Crystals that contain manganese: shear modulus, formation energy and bulk modulus

Calculations with MACE-MPA-0 in MACE give the shear modulus, formation energy and bulk modulus of the 12 crystals that contain manganese shown in the table.

<table>
<tr><th>crystal</th><th>structure</th><th>shear modulus (GPa)</th><th>formation energy (eV/atom)</th><th>bulk modulus (GPa)</th></tr>
<tr><td>Mn2FeNi12Pt</td><td>Pmmm</td><td>92</td><td>-0.09</td><td>194.17</td></tr>
<tr><td>MnCo2Ni2Pt3</td><td>P4mm</td><td>87</td><td>-0.07</td><td>188.31</td></tr>
<tr><td>Mn3Ga2Co6Si</td><td>I4/mmm</td><td>96</td><td>-0.32</td><td>179.88</td></tr>
<tr><td>Mn4CoP</td><td>P4/mcc</td><td>62</td><td>-0.07</td><td>168.78</td></tr>
<tr><td>Mn2FePd4Pt</td><td>Pmm2</td><td>65</td><td>-0.24</td><td>154.17</td></tr>
<tr><td>Mn3Zn2Cr3C2</td><td>P4mm</td><td>83</td><td>-0.01</td><td>148.63</td></tr>
<tr><td>Mn2Fe3Ni4Pt</td><td>P4mm</td><td>70</td><td>-0.06</td><td>145.37</td></tr>
<tr><td>Mn3Co3As2P</td><td>P-6</td><td>64</td><td>-0.39</td><td>138.01</td></tr>
<tr><td>Mn2FeSn</td><td>Ama2</td><td>47</td><td>0.08</td><td>81.52</td></tr>
<tr><td>MnCd2Cu</td><td>P4/mmm</td><td>31</td><td>0.15</td><td>80.79</td></tr>
<tr><td>Mn2Rh2SbAs3</td><td>Pm</td><td>48</td><td>-0.33</td><td>65.98</td></tr>
<tr><td>MnZn2Te3</td><td>Imm2</td><td>17</td><td>-0.38</td><td>40.51</td></tr>
</table>

No consistent connection between bulk modulus and formation energy appears in the table. The highest formation energy, 0.15 eV/atom, belongs to MnCd2Cu, the lowest, -0.39 eV/atom, to Mn3Co3As2P.